### Computed density and volume per atom for crystals that contain chromium

We calculated the density and volume per atom of 10 crystals that contain chromium. The calculations used MACE-MPA-0 and were run in MACE 0.3.16. The mean atomic mass is not a result of the calculations. It follows from the formula.

```
crystal,structure,mean atomic mass (u),density (g/cm³),volume per atom (Å³)
LaCrGe2,Cmcm,84,6.4,21.7
Cr2SbAs,P-6m2,75,6.7,18.5
CaLa2CrO6,R-3,47,5.7,13.6
CrMoN2,Cm,44,7.9,9.2
NbCrN2,P-6m2,43,7.3,9.8
CrWO6,Pmma,41,4.5,15.3
Li2CrFeO4,I-4m2,23,4.1,9.3
CrAl3O6,R3,23,4.2,9.1
CrAlB3,Cm,22,4.1,8.9
MnCrB7C,Pm,19,4.4,7.3
```

As a tendency, the mean atomic mass is higher in crystals whose density is higher. Compare CrMoN2 with LaCrGe2. The density is 7.9 g/cm³ for CrMoN2 and 6.4 g/cm³ for LaCrGe2. The mean atomic mass is 44 u for CrMoN2 and 84 u for LaCrGe2, so it is lower for the crystal with the higher density. The atoms of LaCrGe2 are heavier than those of CrMoN2. Still, LaCrGe2 has the lower density. The reason is its volume per atom: 21.7 Å³ against 9.2 Å³. Likewise, MnCrB7C and Li2CrFeO4 run against the tendency. For MnCrB7C, the density is 4.4 g/cm³ and the mean atomic mass is 19 u. For Li2CrFeO4, the values are 4.1 g/cm³ and 23 u. So MnCrB7C has the higher density but the lower mean atomic mass. Why is Li2CrFeO4 less dense than MnCrB7C? Its atoms are heavier, but they need more space. The volume per atom is 9.3 Å³ for Li2CrFeO4 and 7.3 Å³ for MnCrB7C. This explains the result. The 4 crystals that contain oxygen have a mean density of 4.6 g/cm³. The others have a mean of 6.1 g/cm³.